Calculated effective hole mass and lattice parameter a of crystals of space group P3m1 that contain sulfur

The values of effective hole mass and lattice parameter a in this table are calculated, not measured. They come from rev-vdW-DF2 runs in Quantum ESPRESSO 7.5 for 7 crystals of space group P3m1 that contain sulfur.

| crystal | hole mass (mₑ) | a (Å) |
|---|---|---|
| Zr3Hf2Se3S7 | 0.31 | 3.68 |
| HfSnSeS3 | 0.32 | 3.68 |
| ZrSO | 0.48 | 3.47 |
| GaGe2BiS5 | 0.50 | 3.80 |
| ZrSn2Se3S3 | 0.61 | 3.75 |
| HgPbS2 | 0.68 | 4.23 |
| W2Te2SeS | 0.92 | 3.39 |

Of all entries, HgPbS2 shows the largest lattice parameter a (4.23 Å). The smallest lattice parameter a belongs to W2Te2SeS (3.39 Å). No clear link between lattice parameter a and effective hole mass appears here.